**Computed band gap, formation energy and volume per atom for a set of crystals of space group Cm that contain phosphorus**

For 14 crystals of space group Cm that contain phosphorus, the band gap, formation energy and volume per atom were calculated with AM05, using SIESTA 5.4.2. The results are given in the table below. Unlike the other columns, the mean atomic mass comes from the formula alone, not from the calculations.

<table>
<tr><th>crystal</th><th>band gap (eV)</th><th>mean atomic mass (u)</th><th>formation energy (eV/atom)</th><th>volume per atom (Å³)</th></tr>
<tr><td>In8SbAsP6</td><td>0.00</td><td>81.32</td><td>-0.179</td><td>27.41</td></tr>
<tr><td>AlGa3Bi3P</td><td>0.00</td><td>111.76</td><td>-0.007</td><td>29.15</td></tr>
<tr><td>AlB6P3N4</td><td>0.00</td><td>17.20</td><td>-0.624</td><td>8.62</td></tr>
<tr><td>Ta2SbPS2</td><td>0.00</td><td>96.46</td><td>-0.651</td><td>18.62</td></tr>
<tr><td>Ga5In3SbAsP6</td><td>0.15</td><td>67.23</td><td>-0.253</td><td>23.88</td></tr>
<tr><td>GaSb2AsP2</td><td>0.15</td><td>75.02</td><td>0.096</td><td>28.09</td></tr>
<tr><td>Ga6In2SbAsP6</td><td>0.18</td><td>64.41</td><td>-0.272</td><td>23.22</td></tr>
<tr><td>In5AsP4</td><td>0.42</td><td>77.29</td><td>-0.216</td><td>26.51</td></tr>
<tr><td>Ti2Tl2AsPSe10</td><td>0.72</td><td>87.51</td><td>-0.544</td><td>29.06</td></tr>
<tr><td>Al2GaAsP2</td><td>1.38</td><td>43.43</td><td>-0.441</td><td>21.50</td></tr>
<tr><td>Al2AsP</td><td>1.42</td><td>39.96</td><td>-0.472</td><td>22.00</td></tr>
<tr><td>Al5AsP4</td><td>1.43</td><td>33.37</td><td>-0.507</td><td>21.21</td></tr>
<tr><td>Ga5AsP4</td><td>1.46</td><td>54.74</td><td>-0.387</td><td>21.02</td></tr>
<tr><td>Al6GaAs6P</td><td>1.47</td><td>50.87</td><td>-0.424</td><td>22.90</td></tr>
</table>

The highest formation energy in the table belongs to GaSb2AsP2 (0.096 eV/atom), and the lowest belongs to Ta2SbPS2 (-0.651 eV/atom). In most cases, a higher formation energy goes together with a larger volume per atom. Compare Ga6In2SbAsP6 and Ti2Tl2AsPSe10: the formation energy is higher for Ga6In2SbAsP6 (-0.272 eV/atom as opposed to -0.544 eV/atom), yet the volume per atom of Ga6In2SbAsP6 is smaller, at 23.22 Å³ against 29.06 Å³. The series Al5AsP4 -0.507 eV/atom, Ga5AsP4 -0.387 eV/atom, In5AsP4 -0.216 eV/atom differs only in one element, taken further down the same group each time. Along it, the formation energy increases steadily.